The table lists the bulk modulus, minimum optical phonon frequency and Debye temperature of 10 crystals that contain copper, calculated with PET-OMat-S in UPET.

\begin{tabular}{lrrr}
\hline
crystal & bulk modulus (GPa) & min. optical phonon at Γ (cm⁻¹) & elastic Debye temperature (K) \\
\hline
BaCuSn3 (I4mm) & 47 & 61 & 174 \\
La2CuAg (P4/mmm) & 50 & 53 & 182 \\
Ga2Cu (P4/mmm) & 72 & 17 & 218 \\
Al6Cu2Ru (P-3m1) & 100 & 81 & 376 \\
GaNi2Cu2Ag3 (Pmmm) & 124 & 81 & 283 \\
Zn2NiCu (Pmmm) & 129 & 126 & 319 \\
Al3CoNiCu (P4mm) & 145 & 127 & 496 \\
Cu4AgRh (Cm) & 145 & 115 & 283 \\
CoNiCuPt (Pmmm) & 172 & 128 & 348 \\
CoNi2Cu2 (R-3m) & 173 & 78 & 427 \\
\hline
\end{tabular}

Where the bulk modulus is higher, the minimum optical phonon frequency tends to be higher as well. Compare CoNi2Cu2 and Zn2NiCu: CoNi2Cu2 has the higher bulk modulus (173 GPa, 129 GPa), but the lower minimum optical phonon frequency (78 cm⁻¹, 126 cm⁻¹).